**Results for crystals that contain gallium: density, minimum direct gap and volume per atom**

We report the calculated density, minimum direct gap and volume per atom of 11 crystals that contain gallium. All values come from LDA runs in GPAW.

```
crystal     structure  density (g/cm³)  minimum direct gap (eV)  volume per atom (Å³)
AlGaCu2S4       I-42m             4.11                    0.927                  17.8
GaInS2            R3m             4.57                    0.895                  22.6
AlGa2SbAs2       Imm2             5.02                    0.469                  24.1
Y3GaN4          P-4m2             5.20                    1.726                  15.7
Ga3Sb2P         I-4m2             5.37                    0.162                  24.9
AlGa3Sb4         P3m1             5.40                    0.157                  27.8
AlGa3O6            R3             5.89                    3.572                   9.4
GaCuO2       P6_3/mmc             6.36                    1.750                  10.8
GaInO3            R3m             6.58                    0.938                  11.7
GaInO3       P6_3/mmc             6.78                    1.830                  11.4
ScGa2In3N6       C2/m             7.71                    1.656                  11.0
```

The minimum direct gap spans from 0.157 eV for AlGa3Sb4 to 3.572 eV for AlGa3O6. Crystals with a larger volume per atom tend to have a smaller minimum direct gap. Y3GaN4 departs from this trend: its volume per atom of 15.7 Å³ exceeds the 11.7 Å³ of GaInO3 (R3m), yet its minimum direct gap of 1.726 eV is larger than the 0.938 eV of GaInO3 (R3m). For the 3 crystals that contain antimony, the minimum direct gap averages 0.263 eV, compared with 1.662 eV for the rest.